# Calculated minimum optical phonon frequency, band gap and volume per atom of crystals that contain strontium

Table 1 lists the minimum optical phonon frequency, band gap and volume per atom of 6 crystals that contain strontium, calculated at the PBE level with GPAW. The column of mean atomic masses follows from the composition alone and required no calculation.

| crystal | structure | min. optical phonon at Γ (cm⁻¹) | band gap (eV) | volume per atom (Å³) | mean atomic mass (u) |
|---|---|---|---|---|---|
| SrGe2 | CdI2 type | 110.4 | 0.0 | 26.09 | 77.63 |
| SrTi2SnO6 | Fm-3m | -169.8 | 1.5 | 12.28 | 39.81 |
| Ba3SrBi2 | Immm | 36.6 | 0.0 | 45.03 | 152.93 |
| SrF2 | fluorite | 196.9 | 6.8 | 16.79 | 41.87 |
| Sr2NCl | R-3m | 102.3 | 1.9 | 23.59 | 56.17 |
| SrSi2 | CdI2 type | 145.8 | 0.0 | 23.76 | 47.93 |

A larger volume per atom mostly goes together with a smaller band gap. One departure from this trend involves SrF2 and SrTi2SnO6: although the volume per atom of SrF2 is larger (16.79 Å³ versus 12.28 Å³), its band gap, 6.8 eV, is larger than that of SrTi2SnO6, 1.5 eV. PBE usually gives volumes slightly larger than measured, and therefore densities slightly too low. As is customary, imaginary phonon frequencies are reported in the table as negative numbers, and any such value signals that the structure is not stable in this form.